Entropy at 298 K and lattice parameter a, calculated with PBEsol in VASP, for 11 crystals of space group I4/mmm that contain nickel. Values are below.

```
crystal,entropy at 298 K (J/(K·mol of atoms)),a (Å)
ScNi2Si2,24.3,3.78
LiNi2P2,24.7,3.73
CaNi2Si2,26.2,3.95
YNi2Si2,26.6,3.93
VNi3,26.7,3.48
NbNi3,28.6,3.59
TaNi3,29.7,3.59
LaNi2Si2,30.1,4.08
CaNi2Ge2,33.0,4.03
CaNi2As2,34.6,4.04
NiCuSn,35.5,3.66
```

Entropy at 298 K shows no clear dependence on lattice parameter a in these rows. One element changes down a group: ScNi2Si2 24.3 J/(K·mol of atoms), YNi2Si2 26.6 J/(K·mol of atoms), LaNi2Si2 30.1 J/(K·mol of atoms). Entropy at 298 K rises at each step. NiCuSn has the highest entropy at 298 K in the table, 35.5 J/(K·mol of atoms). ScNi2Si2 has the lowest, 24.3 J/(K·mol of atoms).